# Calculated volume per atom and density of crystals of space group P-3m1 that contain arsenic

For 15 crystals of space group P-3m1 that contain arsenic, the volume per atom and density given below were obtained from PBE calculations carried out in the unnamed plane-wave code. No calculation is needed for the mean atomic mass, which follows from the composition given by the formula. PBE usually gives volumes slightly larger than measured, and therefore densities that are slightly too low.

| crystal | mean atomic mass (u) | volume per atom (Å³) | density (g/cm³) |
|---|---|---|---|
| CaHfAs2 | 92.1 | 23.56 | 6.5 |
| Ga3As2 | 71.8 | 22.09 | 5.4 |
| LiGe2As3 | 62.8 | 19.99 | 5.2 |
| In2As3 | 90.9 | 28.96 | 5.2 |
| As2I3 | 106.1 | 36.30 | 4.9 |
| Ba3As2 | 112.4 | 38.49 | 4.8 |
| As3P2 | 57.3 | 19.82 | 4.8 |
| Al2As3 | 55.7 | 19.28 | 4.8 |
| AlAs5 | 66.9 | 23.97 | 4.6 |
| AlAs4 | 65.3 | 23.80 | 4.6 |
| B5As2 | 29.1 | 10.66 | 4.5 |
| Sc2As3Se3 | 68.9 | 27.59 | 4.1 |
| As2F3 | 41.4 | 16.59 | 4.1 |
| Sr2Ge2As | 79.1 | 34.64 | 3.8 |
| Si5As3 | 45.6 | 24.48 | 3.1 |

A higher mean atomic mass is, for most entries, accompanied by a larger volume per atom. One exception concerns CaHfAs2 and Sc2As3Se3. The mean atomic mass is higher for CaHfAs2 (92.1 u) than for Sc2As3Se3 (68.9 u), whereas the volume per atom is smaller for CaHfAs2 (23.56 Å³) than for Sc2As3Se3 (27.59 Å³). A further deviation concerns Ga3As2. Its mean atomic mass is higher than that of Si5As3 (71.8 u against 45.6 u), but its volume per atom is nevertheless smaller, at 22.09 Å³ compared with 24.48 Å³ for Si5As3. Among these crystals, Ba3As2 has the largest volume per atom (38.49 Å³) and B5As2 the smallest volume per atom (10.66 Å³).